Calculated degree of spin polarisation near the Fermi level, Fermi velocity, mean nearest-neighbour distance and density of states near the Fermi level, elemental crystals

We calculate degree of spin polarisation near the Fermi level, Fermi velocity, mean nearest-neighbour distance and density of states near the Fermi level for 6 elemental crystals with LDA, running VASP 6.6.1, and list the results below.

| crystal | degree of spin polarisation (%) | mean Fermi velocity (×10⁵ m/s) | mean nearest-neighbour distance (Å) | DOS within 0.2 eV of the Fermi level (states/eV per atom) |
|---|---|---|---|---|
| Co (P6_3/mmc) | 51 | 2.89 | 2.4130 | 1.0 |
| Co (I4/mmm) | 77 | 3.16 | 2.3695 | 1.4 |
| Co (Cmcm) | 5 | 2.73 | 2.3415 | 1.4 |
| Co (bcc) | 80 | 2.92 | 2.3664 | 1.6 |
| Ni (hcp) | 81 | 2.17 | 2.4189 | 1.9 |
| Sm (hcp) | 88 | 0.60 | 3.4772 | 8.6 |

The degree of spin polarisation near the Fermi level is highest for Sm (88 %) and lowest for Co (Cmcm) (5 %). The degree of spin polarisation near the Fermi level and the density of states near the Fermi level tend to rise together here: a higher degree of spin polarisation near the Fermi level usually comes with a higher density of states near the Fermi level. Compare Co (P6_3/mmc) with Co (Cmcm): the degree of spin polarisation near the Fermi level of Co (P6_3/mmc) is higher (51 % against 5 %), and still its density of states near the Fermi level is lower, at 1.0 states/eV per atom against 1.4 states/eV per atom.